# Minimum optical phonon frequency, mean nearest-neighbour distance and maximum zone-centre phonon frequency without LO shift of crystals that contain copper, calculated values

For 11 crystals that contain copper, the minimum optical phonon frequency, mean nearest-neighbour distance and maximum zone-centre phonon frequency without LO shift were computed with EAM in LAMMPS. The table shows them.

| crystal | structure | min. optical phonon at Γ (cm⁻¹) | mean nearest-neighbour distance (Å) | max. phonon at Γ, no LO shift (cm⁻¹) |
|---|---|---|---|---|
| TaCuAgPt | Pmmm | 29 | 2.7279 | 202.62 |
| AlCu2Ag2 | R3m | 50 | 2.6619 | 262.56 |
| CuAgPt2 | Heusler | 106 | 2.6541 | 166.66 |
| CoCu2Ag | P2/m | 51 | 2.6510 | 254.72 |
| Ti2CoCu | P4/mmm | 170 | 2.6506 | 267.66 |
| AlCu2Au | Heusler | 145 | 2.6449 | 236.62 |
| Cu2Au | cubic Laves | 26 | 2.5722 | 370.87 |
| Co2Cu2Pt | R3m | 51 | 2.5366 | 282.14 |
| Fe2Co3Cu3 | P4mm | 127 | 2.5148 | 294.28 |
| CoCu | P4/nmm | 128 | 2.5071 | 300.29 |
| TiCuPt | half-Heusler | 161 | 2.5037 | 271.83 |

As a tendency, a higher maximum zone-centre phonon frequency without LO shift goes with a smaller mean nearest-neighbour distance. An exception is Cu2Au: its maximum zone-centre phonon frequency without LO shift is higher than that of TiCuPt (370.87 cm⁻¹ against 271.83 cm⁻¹), yet its mean nearest-neighbour distance is larger (2.5722 Å against 2.5037 Å). The mean nearest-neighbour distance ranges from 2.5037 Å for TiCuPt to 2.7279 Å for TaCuAgPt.